Surface energy, mean nearest-neighbour distance and minimum direct gap of films that contain phosphorus

Calculated values of the surface energy, mean nearest-neighbour distance and minimum direct gap are reported for 9 films that contain phosphorus. All calculations were performed with the unnamed plane-wave code at the PBEsol level.

| crystal | crystal structure | film | surface energy (J/m²) | mean nearest-neighbour distance (Å) | minimum direct gap (eV) |
|---|---|---|---|---|---|
| AlGa3PN3(010) | Cm | 8.3 Å | 0.9 | 1.94 | 1.22 |
| HgP4(010) | P2_1/c | 15.6 Å | 0.6 | 2.26 | 0.45 |
| AlP(11-20) | wurtzite | 5.8 Å | 1.0 | 2.33 | 1.48 |
| Al3In2P5(100) | Imm2 | 8.0 Å | 0.8 | 2.38 | 1.47 |
| Al4SbP3(11-20) | R3m | 9.9 Å | 0.8 | 2.38 | 0.67 |
| AlIn4As3P2(100) | I-4m2 | 4.2 Å | 0.5 | 2.48 | 1.61 |
| AlIn4Sb2P3(010) | Cm | 8.5 Å | 0.5 | 2.52 | 1.07 |
| Sr2ZnBiP(010) | P2_1/m | 8.9 Å | 0.8 | 2.58 | 0.80 |
| BaAgP(11-20) | P6_3/mmc | 8.9 Å | 0.8 | 2.69 | 0.63 |

The upper end of the minimum direct gap range is occupied by AlIn4As3P2(100) (1.61 eV) and the lower end by HgP4(010) (0.45 eV). The mean nearest-neighbour distance and the minimum direct gap of the listed crystals do not appear to be correlated in any clear way. Averaged over the 6 crystals that contain aluminium, the minimum direct gap amounts to 1.25 eV. The average over the rest of the table is 0.63 eV.